Crystals of space group Pm-3m: mean nearest-neighbour distance, density of states near the Fermi level and formation energy

I calculated the mean nearest-neighbour distance, density of states near the Fermi level and formation energy of 7 crystals of space group Pm-3m with AM05, running Quantum ESPRESSO, and set out the values in the table below.

<table>
<tr><th>crystal</th><th>mean nearest-neighbour distance (Å)</th><th>DOS within 0.2 eV of the Fermi level (states/eV per atom)</th><th>formation energy (eV/atom)</th></tr>
<tr><td>Zn4TeSe3</td><td>2.689</td><td>0.375</td><td>-0.30</td></tr>
<tr><td>Cd4TeSe3</td><td>2.868</td><td>0.296</td><td>-0.39</td></tr>
<tr><td>Sc3GeSn</td><td>2.684</td><td>0.573</td><td>-0.42</td></tr>
<tr><td>Sc3SnC</td><td>2.428</td><td>0.484</td><td>-0.84</td></tr>
<tr><td>Hf3CdN4</td><td>2.272</td><td>0.159</td><td>-1.23</td></tr>
<tr><td>Hf3CuN4</td><td>2.224</td><td>0.286</td><td>-1.32</td></tr>
<tr><td>MgHf3N4</td><td>2.232</td><td>0.148</td><td>-1.71</td></tr>
</table>

- No crystal in the table exceeds Cd4TeSe3 in mean nearest-neighbour distance (2.868 Å), and none falls below Hf3CuN4 (2.224 Å).
- There is a tendency, though not a strict one, for the formation energy to increase with the mean nearest-neighbour distance.
- A counterexample: Cd4TeSe3 (mean nearest-neighbour distance 2.868 Å, formation energy -0.39 eV/atom) and Zn4TeSe3 (mean nearest-neighbour distance 2.689 Å, formation energy -0.30 eV/atom). The mean nearest-neighbour distance of Cd4TeSe3 is larger, yet its formation energy is lower.